Crystals of space group Cm that contain nitrogen: mean nearest-neighbour distance, density and formation energy

Calculations with rev-vdW-DF2, performed in CP2K 2026.2, provide the mean nearest-neighbour distance, density and formation energy of the 10 crystals of space group Cm that contain nitrogen gathered in the following table.

\begin{tabular}{lrrr}
\hline
crystal & mean nearest-neighbour distance (Å) & density (g/cm³) & formation energy (eV/atom) \\
\hline
In2B2SbN3 & 1.7442 & 5.370 & 0.0824 \\
In2B2AsN3 & 1.7611 & 5.854 & 0.0357 \\
Ta2NbWMo2C3N3 & 2.1717 & 12.075 & -0.6947 \\
YAl2In3N6 & 2.0064 & 5.497 & -0.7614 \\
TaWCN & 2.1834 & 15.262 & -0.8016 \\
Ta2Nb2WMoC3N3 & 2.1788 & 11.886 & -0.8142 \\
Zr2WMoN4 & 2.2014 & 9.602 & -1.0936 \\
Zr2AlWN4 & 2.0881 & 8.358 & -1.1649 \\
YSc3Al2N6 & 2.0673 & 4.407 & -1.7494 \\
ZrHf2Ti3N6 & 2.1363 & 8.690 & -1.9918 \\
\hline
\end{tabular}

In most cases, a crystal with a higher density than another also has a larger mean nearest-neighbour distance. Not every pair follows this pattern. Although In2B2AsN3 has a higher density than YSc3Al2N6, 5.854 g/cm³ versus 4.407 g/cm³, its mean nearest-neighbour distance of 1.7611 Å is smaller than that of YSc3Al2N6, which is 2.0673 Å. Likewise, Ta2NbWMo2C3N3 has a higher density than Zr2WMoN4 (12.075 g/cm³ and 9.602 g/cm³, respectively), but the mean nearest-neighbour distance of Ta2NbWMo2C3N3 is smaller: 2.1717 Å, compared with 2.2014 Å for Zr2WMoN4. The 3 crystals that contain tantalum have a mean density of 13.074 g/cm³, compared with 6.825 g/cm³ for the rest.